The table below gives the energy above the bulk and minimum direct gap of 6 sheets that contain molybdenum. All values were calculated with optB88-vdW in CP2K.

| crystal | form | energy above the bulk (J/m²) | minimum direct gap (eV) |
|---|---|---|---|
| MoO3 | single layer | 0.475 | 2.581 |
| MoS2 | single layer | 0.449 | 1.660 |
| Mo2SeS3 | 2 layers | 0.425 | 1.537 |
| WMoSe4 | single layer | 0.405 | 1.422 |
| MoTe2 | 3 layers | 0.368 | 0.911 |
| WMoBr4O4 | 2 layers | 0.167 | 0.791 |

The largest minimum direct gap in the table belongs to MoO3, at 2.581 eV. The smallest belongs to WMoBr4O4, at 0.791 eV. Every crystal holds the same place in the ranking by energy above the bulk as in the ranking by minimum direct gap.